This table gives calculated shear modulus and mean nearest-neighbour distance for 9 crystals of space group I-4m2. The method is PET-OMat-S, and the program is UPET.

\begin{tabular}{lrr}
\hline
crystal & shear modulus (GPa) & mean nearest-neighbour distance (Å) \\
\hline
TiNbCN & 166 & 2.16 \\
Si5C & 67 & 2.18 \\
Cd2HgSe2S & 15 & 2.64 \\
NbAl2Ru & 45 & 2.79 \\
Sc2Al4GaBN8 & 71 & 1.85 \\
LaCoPtSi2 & 67 & 2.57 \\
Ga2InSbAs2 & 29 & 2.58 \\
Ga2InN3 & 84 & 2.01 \\
Ti2W2CN & 80 & 2.04 \\
\hline
\end{tabular}

The largest mean nearest-neighbour distance belongs to NbAl2Ru (2.79 Å), the smallest mean nearest-neighbour distance to Sc2Al4GaBN8 (1.85 Å). As a rule, though not without exceptions, a larger mean nearest-neighbour distance goes with a lower shear modulus in this table. TiNbCN and Sc2Al4GaBN8 go against the tendency. With 2.16 Å against 1.85 Å, the mean nearest-neighbour distance of TiNbCN is larger, while its shear modulus, 166 GPa, is higher than that of Sc2Al4GaBN8, 71 GPa. For TiNbCN and Si5C, the mean nearest-neighbour distances almost match at 2.16 Å and 2.18 Å, yet the shear moduli are clearly apart, 166 GPa against 67 GPa.